Recorded below are the elastic constant C13 and elastic constant C12 of 16 crystals that contain cobalt. Every value was calculated with MEAM using LAMMPS.

```
crystal              C13 (GPa)  C12 (GPa)
CoCu3 (R-3m)             112.6        124
Fe2CoNi (P4/mmm)         183.5        192
Fe2Co3Ni2 (I4mm)         156.7         97
FeCo4Ni3 (P-4m2)         159.3        173
Fe7Co4Ni3 (P4/mmm)       186.2        191
Mn2FeCo9 (P4/mmm)        161.3        165
Al3Co (P4/mmm)            79.8         92
CoPt (WC type)           175.3        201
CoCu (P4/nmm)            129.2        116
CrFe2CoNi8 (P4/mmm)      149.9        142
Ti5Co11 (P4mm)           161.8        144
MnFe2Co9 (P4/mmm)        169.5        173
MnCo4Ni3 (P-4m2)         152.5        154
FeCoNi (P3m1)            135.2        145
CoCu (WC type)           146.6        152
CoNi4 (I4/m)             155.0        132
```

Of the crystals in the table, Fe7Co4Ni3 has the highest elastic constant C13, at 186.2 GPa, and Al3Co the lowest, at 79.8 GPa. On the whole, the elastic constant C12 is higher where the elastic constant C13 is higher. An exception is Fe2Co3Ni2: its elastic constant C13 is higher than that of FeCoNi (156.7 GPa against 135.2 GPa), yet its elastic constant C12 is lower (97 GPa against 145 GPa). The same holds for Ti5Co11 relative to MnCo4Ni3. Its elastic constant C13 is higher (161.8 GPa against 152.5 GPa), while its elastic constant C12 is lower (144 GPa against 154 GPa). For Fe2Co3Ni2 and FeCo4Ni3 the elastic constant C13 is nearly equal (156.7 GPa, 159.3 GPa), while the elastic constant C12 differs markedly (97 GPa, 173 GPa). The 3 crystals that contain copper have a mean elastic constant C13 of 129.5 GPa, the remainder one of 155.8 GPa.